Calculations with MACE-MPA-0 in MACE yield the formation energy, density and lattice parameter a for 11 crystals of space group P2_1/m that contain carbon. These values make up the table.

| crystal | formation energy (eV/atom) | density (g/cm³) | a (Å) |
|---|---|---|---|
| Na2SnPCO7 | −2.00 | 3.1 | 5.41 |
| Na2SiSnCO7 | −2.13 | 3.2 | 5.39 |
| Na2SnAsCO7 | −1.68 | 3.3 | 5.51 |
| Na2SnSbCO7 | −1.67 | 3.7 | 5.82 |
| Ti3CN2 | −1.51 | 5.2 | 5.22 |
| SiSn2C | 0.43 | 5.4 | 6.85 |
| Nb2Cr2CN | −0.57 | 7.6 | 6.21 |
| ZrHfCN | −1.43 | 10.0 | 5.64 |
| ZrHf2C3 | −0.98 | 10.5 | 5.73 |
| ZrTa3C4 | −0.74 | 12.2 | 7.83 |
| Ta3NbC2 | −0.61 | 13.1 | 5.43 |

The formation energy and the density mostly rise together in this table. The tendency does not hold for SiSn2C and ZrHf2C3. Although the formation energy is higher for SiSn2C, at 0.43 eV/atom compared with −0.98 eV/atom, its density of 5.4 g/cm³ is lower than the 10.5 g/cm³ of ZrHf2C3. The formation energy is highest for SiSn2C (0.43 eV/atom). It is lowest for Na2SiSnCO7 (−2.13 eV/atom). The series Na2SnPCO7 −2.00 eV/atom, Na2SnAsCO7 −1.68 eV/atom, Na2SnSbCO7 −1.67 eV/atom replaces one element by its heavier homologues. Each replacement raises the formation energy.